**Computed values: mean nearest-neighbour distance and density of crystals of space group P4/mmm that contain nickel**

Below are the mean nearest-neighbour distance and density of 18 crystals of space group P4/mmm that contain nickel. We calculated them with PET-OMat-S, using UPET 0.3.1. Unlike the other values, the mean atomic mass is simply worked out from the formula.

```
crystal     mean atomic mass (u)  mean nearest-neighbour distance (Å)  density (g/cm³)
Al4CoNi                    37.59                               2.4457              4.1
Al4Fe2CoNi                 42.16                               2.4695              6.0
Al4Ni3Cu                   43.44                               2.5079              5.9
CoNiSi2                    43.45                               2.4138              6.6
Al5Ni2Cu3                  44.29                               2.5266              5.8
Al9Ni2Pt                   46.28                               2.6998              5.4
Al4Ni5Cu                   46.49                               2.4787              6.5
AlNi6Si                    50.90                               2.4680              7.7
Fe4CoNi5                   57.58                               2.4904              8.6
AlNi6Pd                    60.70                               2.5135              8.7
Zn3Ni2Cu                   62.85                               2.5332              8.5
Fe2Ni3Ru                   64.81                               2.5243              9.2
Co2NiRu                    69.41                               2.5057              9.9
MnFeNi4Pd2                 69.80                               2.5835              9.3
Sc5NiAg4                   71.50                               2.9125              6.1
CoNi2Cu4Pt                 78.20                               2.5347             10.8
CoNiRu2                    79.94                               2.5259             10.7
FeNi2Pt                    92.08                               2.5969             12.3
```

Crystals with a higher density tend to have a higher mean atomic mass as well. The rule is not strict. Compare Fe4CoNi5 and Sc5NiAg4. Fe4CoNi5 has the higher density, 8.6 g/cm³ against 6.1 g/cm³. But its mean atomic mass, 57.58 u, is lower than the 71.50 u of Sc5NiAg4. The atoms of Sc5NiAg4 are heavier than those of Fe4CoNi5. Even so, Sc5NiAg4 is less dense. Its volume per atom is 19.377 Å³, compared with 11.120 Å³. Since density is mean atomic mass over volume per atom, the larger volume explains it fully. Al4Fe2CoNi and Al9Ni2Pt also break the pattern. Al4Fe2CoNi has the higher density, at 6.0 g/cm³ against 5.4 g/cm³. Yet its mean atomic mass is lower: 42.16 u against 46.28 u. Al9Ni2Pt is the less dense crystal, though its atoms are heavier. That comes down to volume. Each atom occupies 14.347 Å³ in Al9Ni2Pt and 11.709 Å³ in Al4Fe2CoNi. Mass divided by volume per atom gives the density. Compare Al4Fe2CoNi and Sc5NiAg4. The density is nearly equal, 6.0 g/cm³ against 6.1 g/cm³, but the mean atomic mass is not: 42.16 u for Al4Fe2CoNi, 71.50 u for Sc5NiAg4. Split the table in two. The 8 crystals that contain aluminium have a mean density of 6.3 g/cm³. The others have a mean of 9.2 g/cm³. FeNi2Pt has the highest density in the table, at 12.3 g/cm³. Al4CoNi has the lowest density, at 4.1 g/cm³.